## Density, transverse speed of sound, elastic constant C12 and longitudinal speed of sound for a set of crystals of space group P-43m

We report here the density, transverse speed of sound, elastic constant C12 and longitudinal speed of sound of 16 crystals of space group P-43m, each calculated with PET-MAD-S 1.6 in UPET.

| crystal | density (g/cm³) | transverse speed of sound (km/s) | C12 (GPa) | longitudinal speed of sound (km/s) |
|---|---|---|---|---|
| B4SbAs3 | 5.5 | 4.448 | 68.6 | 7.00 |
| Ge5C3 | 5.8 | 4.054 | 82.6 | 6.65 |
| InB3As4 | 5.4 | 3.470 | 67.5 | 5.89 |
| LiBF4 | 2.7 | 2.862 | 29.0 | 5.25 |
| Ti4PdPt3Ge4 | 9.3 | 2.586 | 114.2 | 4.94 |
| In4AsN3 | 6.5 | 2.518 | 88.2 | 4.96 |
| Ti4PdPt3Sn4 | 9.5 | 2.421 | 100.1 | 4.66 |
| Ga4Sb3As | 5.5 | 2.414 | 38.0 | 4.16 |
| Y4P2S3 | 3.2 | 1.972 | 35.7 | 4.71 |
| SiSn7 | 5.3 | 1.938 | 33.4 | 3.60 |
| In4Sb3As | 5.6 | 1.910 | 37.1 | 3.61 |
| Rb4SnS4 | 3.2 | 1.896 | 6.7 | 3.19 |
| Mg3CdTe4 | 4.2 | 1.647 | 31.6 | 3.47 |
| Cs4SeS4 | 3.6 | 1.452 | 8.7 | 2.65 |
| Hg4SeS3 | 7.5 | 1.284 | 47.5 | 3.01 |
| Y4P2Se3 | 3.8 | 1.258 | 32.4 | 3.84 |

At 9.5 g/cm³, the density of Ti4PdPt3Sn4 is the highest in the table. That of LiBF4, 2.7 g/cm³, is the lowest. With few exceptions, the density is higher where the elastic constant C12 is higher. One departure from this trend involves InB3As4 and In4Sb3As: although the elastic constant C12 of InB3As4 is higher (67.5 GPa versus 37.1 GPa), its density, 5.4 g/cm³, is lower than that of In4Sb3As, 5.6 g/cm³.